We calculated the Fermi velocity, Young's modulus, elastic constant C44 and longitudinal speed of sound of 8 crystals that contain platinum with HSE06, using the unnamed plane-wave code. The table shows the results.

| crystal | mean Fermi velocity (×10⁵ m/s) | Young's modulus (GPa) | C44 (GPa) | longitudinal speed of sound (km/s) |
|---|---|---|---|---|
| Pt3Re (I4/mmm) | 6.85 | 404.8 | 196 | 5.0 |
| NiPt2Sn (P4/mmm) | 4.02 | 217.8 | 83 | 4.5 |
| PtRhSi (half-Heusler) | 11.05 | 229.7 | 54 | 5.3 |
| PtPb2 (fluorite) | 10.70 | 50.5 | 13 | 2.8 |
| TiAlPt2 (P4/mmm) | 5.46 | 233.1 | 114 | 5.0 |
| Pt2WMo (P4/mmm) | 5.42 | 422.5 | 201 | 5.4 |
| CoPtSi (half-Heusler) | 9.43 | 232.3 | 65 | 5.4 |
| PtPb (NiAs type) | 11.18 | 96.3 | 40 | 3.2 |

The Young's modulus and the longitudinal speed of sound tend to rise together: a higher Young's modulus usually goes with a higher longitudinal speed of sound. An exception is Pt3Re, whose Young's modulus of 404.8 GPa is higher than that of CoPtSi (232.3 GPa), while its longitudinal speed of sound, 5.0 km/s, is lower than that of CoPtSi, 5.4 km/s.